What follows is a table of densities of states near the Fermi level for 11 crystals of space group Pmm2, computed with LDA (VWN) in FLEUR. All calculations start from structures already relaxed with PBEsol. Mean atomic mass in the table comes from the formula, not from the calculations.

```json
[
  {"crystal": "Co2Ni3PdRu2", "DOS within 0.2 eV of the Fermi level (states/eV per atom)": 1.693, "mean atomic mass (u)": 75},
  {"crystal": "Fe2Co2Ni3Pd", "DOS within 0.2 eV of the Fermi level (states/eV per atom)": 0.792, "mean atomic mass (u)": 64},
  {"crystal": "Cu5AgPtRu", "DOS within 0.2 eV of the Fermi level (states/eV per atom)": 0.546, "mean atomic mass (u)": 90},
  {"crystal": "NiCu5AgPt", "DOS within 0.2 eV of the Fermi level (states/eV per atom)": 0.479, "mean atomic mass (u)": 85},
  {"crystal": "ZrTiSiGe", "DOS within 0.2 eV of the Fermi level (states/eV per atom)": 0.412, "mean atomic mass (u)": 60},
  {"crystal": "GaCu6Pb", "DOS within 0.2 eV of the Fermi level (states/eV per atom)": 0.290, "mean atomic mass (u)": 82},
  {"crystal": "GaCu6Sn", "DOS within 0.2 eV of the Fermi level (states/eV per atom)": 0.281, "mean atomic mass (u)": 71},
  {"crystal": "GaCu6Ge", "DOS within 0.2 eV of the Fermi level (states/eV per atom)": 0.279, "mean atomic mass (u)": 65},
  {"crystal": "Zn5Cd3", "DOS within 0.2 eV of the Fermi level (states/eV per atom)": 0.273, "mean atomic mass (u)": 83},
  {"crystal": "GaCu6Si", "DOS within 0.2 eV of the Fermi level (states/eV per atom)": 0.271, "mean atomic mass (u)": 60},
  {"crystal": "Li3Ag3Sn2", "DOS within 0.2 eV of the Fermi level (states/eV per atom)": 0.252, "mean atomic mass (u)": 73}
]
```

Of all entries, Co2Ni3PdRu2 shows the highest density of states near the Fermi level, 1.693 states/eV per atom, and Li3Ag3Sn2 the lowest, 0.252 states/eV per atom. No clear trend links density of states near the Fermi level to mean atomic mass in this set. In the series GaCu6Si 0.271 states/eV per atom, GaCu6Ge 0.279 states/eV per atom, GaCu6Sn 0.281 states/eV per atom, GaCu6Pb 0.290 states/eV per atom, each step down the group increases the density of states near the Fermi level.